Calculated density and band gap of crystals of two elements

For 9 crystals of two elements, the table gives density and band gap. The values come from PBE+U calculations run in SIESTA. The mean atomic mass follows directly from each formula and is not a result of the calculations.

| crystal | structure | density (g/cm³) | band gap (eV) | mean atomic mass (u) |
|---|---|---|---|---|
| MgO | rock salt | 3.41 | 4.2 | 20.2 |
| TiO2 | Pnma | 2.49 | 3.0 | 26.6 |
| GeO2 | P3_121 | 4.15 | 2.9 | 34.9 |
| NiO | R-3m | 6.54 | 2.8 | 37.3 |
| TiO2 | Pbcn | 4.14 | 2.7 | 26.6 |
| SnO2 | P3_221 | 4.69 | 1.5 | 50.2 |
| Cu2O | Pn-3m | 5.82 | 0.6 | 47.7 |
| Ag2O | Pn-3m | 6.80 | 0.0 | 77.2 |
| CdO | rock salt | 7.83 | 0.0 | 64.2 |

As a rule, the entries with a larger band gap are those with a lower mean atomic mass. Compare GeO2 with TiO2 (Pbcn). GeO2 has the larger band gap, 2.9 eV against 2.7 eV, and still its mean atomic mass of 34.9 u is higher than the 26.6 u of TiO2 (Pbcn).